The table lists density, formation energy and volume per atom for 16 crystals that contain antimony, calculated with vdW-DF-cx in SIESTA. Unlike the other quantities, the mean atomic mass requires no calculation beyond the formula.

```
crystal	mean atomic mass (u)	density (g/cm³)	formation energy (eV/atom)	volume per atom (Å³)
ScSbO3 (R3m)	42.94	4.9	-2.516	14.495
Ga5Sb3As2 (R3m)	86.37	5.3	-0.173	27.180
LaSbO3 (R3m)	61.73	5.0	-2.371	20.682
Ca3SbN (Pm-3m)	51.20	3.8	-1.376	22.402
TlNiSb2 (P-4m2)	126.65	7.2	0.258	29.401
ScGeSbSe4 (R3m)	79.32	5.4	-0.495	24.606
Ga2In2Sb3P (Amm2)	95.67	5.3	-0.087	30.155
GaIn2Sb2As (C2)	102.97	6.7	-0.001	25.349
Ga2SbAs (P-4m2)	84.03	5.3	-0.197	26.459
GaInSb2 (R-3m)	107.02	6.8	0.012	26.184
BaCuSb (P6_3/mmc)	107.55	6.3	-0.708	28.180
RuSbO3 (R3c)	54.17	7.8	-1.074	11.547
GaIn2Sb2As (C2/m)	102.97	6.8	-0.011	25.198
CaCuSb (P6_3/mmc)	75.13	5.5	-0.665	22.734
BiSbTe (P3m1)	152.78	7.6	-0.097	33.527
AlTlSb2 (P-4m2)	118.72	5.9	0.049	33.601
```

- Where the mean atomic mass is higher, the volume per atom is mostly larger as well.
- An exception is GaInSb2: its mean atomic mass is higher than that of Ga2In2Sb3P (107.02 u against 95.67 u), but its volume per atom is smaller (26.184 Å³ against 30.155 Å³).
- The comparison of GaIn2Sb2As (C2/m) with Ga2SbAs is also not in line with the tendency: GaIn2Sb2As (C2/m) has the higher mean atomic mass of the two (102.97 u for GaIn2Sb2As (C2/m), 84.03 u for Ga2SbAs), and nevertheless its volume per atom is smaller (25.198 Å³ for GaIn2Sb2As (C2/m), 26.459 Å³ for Ga2SbAs).
- The largest volume per atom in the table belongs to AlTlSb2 (33.601 Å³), the smallest volume per atom to RuSbO3 (11.547 Å³).